### Computed formation energies for crystals of space group P4/mmm

For 10 crystals of space group P4/mmm, the table gives the formation energies as PBEsol calculations in GPAW 26.7.0 yield them. Unlike the other columns, the mean atomic mass needs no calculation, since the formula fixes it.

| crystal | mean atomic mass (u) | formation energy (eV/atom) |
|---|---|---|
| La2ScTiO6 | 46.7 | -3.331 |
| Ca2TiTaO6 | 40.5 | -3.041 |
| Ba2NbAsO6 | 53.8 | -2.492 |
| SrCaW2O6 | 59.1 | -2.414 |
| Al6PtRh4Ir | 80.1 | -1.011 |
| VWSi4 | 57.9 | -0.487 |
| ScZnAu6 | 161.5 | -0.334 |
| TaW2Mo | 161.1 | -0.077 |
| LiCdCu6 | 62.6 | 0.027 |
| Ga2InCu | 79.5 | 0.103 |

Of all entries, Ga2InCu shows the highest formation energy (0.103 eV/atom), while La2ScTiO6 shows the lowest (-3.331 eV/atom). Crystals with a higher formation energy tend to have a higher mean atomic mass as well.

Ga2InCu and ScZnAu6 run against this trend: Ga2InCu has the higher formation energy (0.103 eV/atom against -0.334 eV/atom), yet its mean atomic mass is lower, 79.5 u against 161.5 u. We also find the reverse behaviour for LiCdCu6 and Al6PtRh4Ir: the formation energy of LiCdCu6 (0.027 eV/atom) is higher than that of Al6PtRh4Ir (-1.011 eV/atom), but the mean atomic mass of LiCdCu6 (62.6 u) is lower than that of Al6PtRh4Ir (80.1 u). The 4 crystals that contain oxygen have a mean formation energy of -2.820 eV/atom, the others one of -0.296 eV/atom.